# Crystals with the hcp structure: lattice parameter a and density

The table lists the lattice parameter a and density of 10 crystals with the hcp structure. All values were calculated with PET-OMat-S in UPET 0.3.1.

```
crystal   a (Å)  density (g/cm³)
Cr       2.4782             7.25
Tc       2.7492            11.30
Re       2.7859            20.56
Nb       2.8795             8.18
Sn       3.3863             7.08
Tm       3.5659             9.22
La       3.7422             6.13
Sr       4.2589             2.65
K        4.6998             0.88
Rb       5.0578             1.56
```

- Sorting by lattice parameter a roughly reverses the order by density. Crystals with a larger lattice parameter a mostly have a lower density.
- Re is an exception. Its lattice parameter a is larger than that of Cr (2.7859 Å against 2.4782 Å). Yet its density is higher: 20.56 g/cm³ against 7.25 g/cm³.
- Among these crystals, the lattice parameter a of Rb is largest, at 5.0578 Å. The lattice parameter a of Cr is smallest, at 2.4782 Å.